## Calculated Young's modulus and Debye temperature for crystals that contain oxygen

I ran SevenNet-l3i5+D3(BJ) calculations in SevenNet on 18 crystals that contain oxygen, and the table below collects their Young's modulus and Debye temperature.

\begin{tabular}{lrr}
\hline
crystal & Young's modulus (GPa) & elastic Debye temperature (K) \\
\hline
GeSn3Bi4O14 (R-3m) & 180 & 399.5 \\
KPH2SeO3 (Cm) & 34 & 295.9 \\
ZrGeO4 (I4\_1/amd) & 212 & 569.6 \\
ScInO3 (R3m) & 147 & 457.7 \\
NaNbO3 (R3c) & 107 & 435.6 \\
Mg4NiO5 (C2/m) & 267 & 794.4 \\
ZnInTlO4 (R3m) & 96 & 298.7 \\
HfSiSn2O8 (Cmm2) & 274 & 576.4 \\
HfGeO4 (Cmmm) & 282 & 555.7 \\
ScGaIn2O6 (P-3m1) & 165 & 468.4 \\
ScAl3O6 (R3) & 297 & 854.5 \\
TaNbBi2O8 (P2/c) & 90 & 284.6 \\
SrHf2PbO6 (Pmm2) & 189 & 397.1 \\
AlGaIn2O6 (Cm) & 136 & 428.0 \\
ZrHfSn2O8 (C222) & 109 & 350.1 \\
KTaO3 (cubic perovskite) & 290 & 578.2 \\
TaCuO3 (R-3c) & 148 & 372.3 \\
LiPbBO4 (I-4) & 79 & 332.9 \\
\hline
\end{tabular}

The Debye temperature and the Young's modulus tend to rise together in this table. Compare ScInO3 with SrHf2PbO6: ScInO3 has the higher Debye temperature (457.7 K versus 397.1 K), but a Young's modulus (147 GPa) that is lower than that of SrHf2PbO6 (189 GPa).